Screening of crystals that contain tungsten: volume per atom and density

This table reports calculated volume per atom and density for 16 crystals that contain tungsten. All values come from CHGNet 0.3.0 calculations performed in the chgnet package.

<table>
<tr><th>crystal</th><th>volume per atom (Å³)</th><th>density (g/cm³)</th></tr>
<tr><td>WSn2 (P6_222)</td><td>20.4</td><td>11.5</td></tr>
<tr><td>CaHf2W2S6 (P4/mmm)</td><td>19.2</td><td>7.5</td></tr>
<tr><td>WBrN (Cmmm)</td><td>17.5</td><td>8.8</td></tr>
<tr><td>WMo (Cmm2)</td><td>16.1</td><td>14.4</td></tr>
<tr><td>W3Mo4 (Fmmm)</td><td>16.1</td><td>13.8</td></tr>
<tr><td>Zn3WPb3Sb2O14 (P321)</td><td>15.7</td><td>6.8</td></tr>
<tr><td>Al5W (P6_322)</td><td>15.6</td><td>5.7</td></tr>
<tr><td>TiRh2W (P4/mmm)</td><td>15.0</td><td>12.1</td></tr>
<tr><td>WSnO4 (Pnna)</td><td>14.4</td><td>7.0</td></tr>
<tr><td>W3MoO12 (Pmmm)</td><td>14.4</td><td>6.1</td></tr>
<tr><td>Sr2NiWO6 (I4/m)</td><td>12.8</td><td>6.7</td></tr>
<tr><td>TiWO5 (Pmma)</td><td>12.1</td><td>6.1</td></tr>
<tr><td>TaCo6W (P4/mmm)</td><td>11.9</td><td>12.6</td></tr>
<tr><td>W4MoN5 (Amm2)</td><td>10.4</td><td>14.4</td></tr>
<tr><td>WSiO4 (Pmmm)</td><td>10.2</td><td>7.5</td></tr>
<tr><td>V2W3C2N3 (Pm)</td><td>9.8</td><td>12.2</td></tr>
</table>

The data do not indicate a systematic dependence of the density on the volume per atom. For a crystal, the density follows from the mean atomic mass and the volume per atom: it is their ratio, multiplied by 1.6605 to convert from u per Å³ to g/cm³.